## Elastic constant C44, formation energy and mean nearest-neighbour distance of crystals of four elements: calculated values

The table lists the elastic constant C44, formation energy and mean nearest-neighbour distance of 15 crystals of four elements, as calculated with SevenNet-0 in SevenNet. These calculations do not establish that all of the crystals can be made. Some of them exist only on paper.

```
crystal               C44 (GPa)  formation energy (eV/atom)  mean nearest-neighbour distance (Å)
LiPd2AsO4 (P4/nmm)         13.7                       -0.99                               1.9921
Ca2TaAlO6 (P4/mmm)         81.5                       -3.03                               2.0551
Sc2GaInO6 (P-6m2)          72.3                       -2.58                               2.0553
ZrTiCrN3 (I4mm)            63.1                       -1.25                               2.0924
CaPt3PbO8 (R3m)            34.8                       -1.07                               2.1026
Al5AsP2N2 (R3m)            35.0                       -0.60                               2.1180
KLaRu2O6 (P4/mmm)          51.5                       -1.72                               2.1362
CaHf2PbO6 (P4/mmm)         61.1                       -2.94                               2.2223
Cu7HgTe2S6 (P3m1)           9.7                       -0.12                               2.2950
AlGaCu2Se4 (P-3m1)          7.3                       -0.35                               2.3707
Ti2Ta2Co5Ni (P4/mmm)       50.7                       -0.26                               2.5176
MgCd5Se3S3 (P3m1)          13.1                       -0.75                               2.5864
Al2In2BiAs3 (R3m)          14.9                       -0.23                               2.5873
BaNbMnP2 (I-4m2)           27.9                       -0.74                               2.6339
Ti2Ta2NbIr5 (P4/mmm)       50.3                       -0.68                               2.7664
```

The elastic constant C44 ranges from 7.3 GPa for AlGaCu2Se4 to 81.5 GPa for Ca2TaAlO6. Crystals with a higher elastic constant C44 tend to have a lower formation energy. Against the trend, a higher elastic constant C44 is found for Ti2Ta2Co5Ni than for LiPd2AsO4 (50.7 GPa and 13.7 GPa), whereas the formation energy of Ti2Ta2Co5Ni is higher: -0.26 eV/atom, compared with -0.99 eV/atom. A further exception is found for Al5AsP2N2 and MgCd5Se3S3: the elastic constant C44 of Al5AsP2N2 is higher (35.0 GPa against 13.1 GPa), yet its formation energy is higher (-0.60 eV/atom against -0.75 eV/atom). Among the crystals, 3 contain tantalum. Their mean elastic constant C44 is 60.8 GPa, against 33.7 GPa for the remainder.